## Crystals with the zinc-blende structure compared by maximum zone-centre phonon frequency without LO shift and lattice parameter a

Listed are 11 crystals with the zinc-blende structure together with their maximum zone-centre phonon frequency without LO shift and lattice parameter a. The values were calculated in UPET with PET-MAD-S 1.6.

| crystal | max. phonon at Γ, no LO shift (cm⁻¹) | a (Å) |
|---|---|---|
| MoC | 522.5 | 4.681 |
| AgSe | 164.7 | 5.900 |
| BeS | 568.8 | 4.869 |
| TiC | 580.9 | 4.716 |
| CdO | 343.2 | 5.064 |
| GaAs | 259.6 | 5.673 |
| BP | 802.9 | 4.541 |
| ZnSe | 208.6 | 5.665 |
| HgSe | 110.5 | 6.202 |
| CuSe | 221.2 | 5.433 |
| HgTe | 97.5 | 6.579 |

Among the crystals listed, BP has the highest maximum zone-centre phonon frequency without LO shift, at 802.9 cm⁻¹, and HgTe the lowest, at 97.5 cm⁻¹. Crystals with a larger lattice parameter a tend, on the whole, to have a lower maximum zone-centre phonon frequency without LO shift. BeS and MoC illustrate that the relation is not strict: BeS has the larger lattice parameter a of the two (4.869 Å against 4.681 Å), yet the higher maximum zone-centre phonon frequency without LO shift (568.8 cm⁻¹ against 522.5 cm⁻¹).